Calculated distance to the site's neighbours, change in volume per atom and gap between filled and empty levels for 8 arsenic-doped crystals are tabulated here. Method: r2SCAN, program: VASP 6.6.1.

```
crystal,crystal structure,defect,mean distance to neighbours (Å),change in volume (%),gap between filled and empty levels (eV)
AlGa3Sb4,Amm2,"As-doped, cell of 32 atoms",2.5165,-1.371,0.378
GaAlN2,Cm,"As-doped, cell of 24 atoms",2.2437,7.324,1.774
AlGaIn4P6,P3m1,"As-doped, cell of 36 atoms",2.5011,0.576,1.101
ZnCd5Te5Se,P3m1,"As-doped, cell of 36 atoms",2.5884,-1.538,0.000
CdTe,wurtzite,"As-doped, cell of 36 atoms",2.5982,-1.355,0.000
Mg3TeSeS,Imm2,"As-doped, cell of 30 atoms",2.6379,1.311,0.695
Si,R-3,"As-doped, cell of 32 atoms",2.4497,0.561,0.000
BaZrO3,cubic perovskite,"As-doped, cell of 40 atoms",2.4840,3.554,0.538
```

The mean gap between filled and empty levels is 1.084 eV among the 3 crystals that contain gallium and 0.247 eV among the rest. As a rule, though not without exceptions, a crystal with a larger change in volume per atom also has a larger gap between filled and empty levels. Not every pair follows this. For As-doped Si the change in volume per atom is 0.561 %, for As-doped AlGa3Sb4 it is -1.371 %, yet the gap between filled and empty levels of As-doped Si, at 0.000 eV, is smaller than the 0.378 eV of As-doped AlGa3Sb4.